In this section we turn to 15 crystals that contain hydrogen, whose formation energy, band gap and volume per atom were calculated with r2SCAN+D3(BJ) using the unnamed code and are set out in the table below. The mean atomic mass is listed alongside the calculated values, although it follows simply from the composition given by the formula.

| crystal | formation energy (eV/atom) | band gap (eV) | mean atomic mass (u) | volume per atom (Å³) |
|---|---|---|---|---|
| CaMgH4O4 (C2/m) | -1.952 | 4.87 | 13 | 9.2 |
| HC4IN (P-1) | 0.178 | 1.44 | 27 | 15.1 |
| H8C16S3 (P2_12_12_1) | 0.017 | 2.96 | 11 | 11.1 |
| H8Se3C16 (P2_12_12_1) | 0.096 | 2.72 | 16 | 11.7 |
| Te2H3C4NO (P-1) | 0.002 | 0.00 | 31 | 14.5 |
| CdH6C2 (P2_1/c) | -0.045 | 4.12 | 16 | 10.0 |
| H16C11S2 (P-1) | -0.118 | 1.83 | 7 | 8.8 |
| HgH4C3I2N (P-1) | -0.234 | 2.50 | 46 | 17.7 |
| H3Se2C4NO (P-1) | -0.098 | 0.84 | 22 | 13.1 |
| H2C7S6 (P-1) | 0.229 | 1.18 | 19 | 15.2 |
| AlHO2 (Cmc2_1) | -2.523 | 6.27 | 15 | 7.9 |
| SiH22C16Br6N2F2 (P-1) | -0.367 | 2.81 | 16 | 11.8 |
| NiH12C12N2Cl4 (P-1) | -0.249 | 0.75 | 12 | 11.1 |
| LiH3CS3 (Pna2_1) | -0.301 | 2.72 | 15 | 18.0 |
| ZnH10C10I4N2 (P2_1/c) | -0.240 | 1.38 | 27 | 15.8 |

Among these crystals the volume per atom is largest for LiH3CS3, at 18.0 Å³, and smallest for AlHO2, at 7.9 Å³. A tendency can be seen between the two properties, in that a higher mean atomic mass usually comes with a larger volume per atom.

The tendency does not hold everywhere. Compared with LiH3CS3, H3Se2C4NO has the higher mean atomic mass (22 u against 15 u) but a volume per atom that is smaller, 13.1 Å³ against 18.0 Å³. Averaged over the 3 crystals that contain iodine, the volume per atom comes to 16.2 Å³, compared with 11.9 Å³ for the remainder.